# Calculated minimum direct gaps of crystals of space group P-4m2 that contain oxygen

Runs with revTPSS in VASP give the minimum direct gaps of 6 crystals of space group P-4m2 that contain oxygen shown below. The geometries are those relaxed beforehand with PBEsol. Unlike the other values, the mean atomic mass follows directly from the formula.

```
crystal  mean atomic mass (u)  minimum direct gap (eV)
TaInO4                  59.96                     3.15
ScTaO4                  48.32                     3.00
HfTiO4                  48.39                     2.55
NbInO4                  45.29                     2.43
YNbO4                   40.97                     2.10
ScSbO4                  38.45                     0.49
```

The minimum direct gap is largest for TaInO4, at 3.15 eV, and smallest for ScSbO4, at 0.49 eV. Across the table, mean atomic masses and minimum direct gaps mostly rise together. Exceptions exist, among them HfTiO4 and ScTaO4. The mean atomic mass of HfTiO4 is higher (48.39 u versus 48.32 u), while its minimum direct gap is smaller (2.55 eV versus 3.00 eV).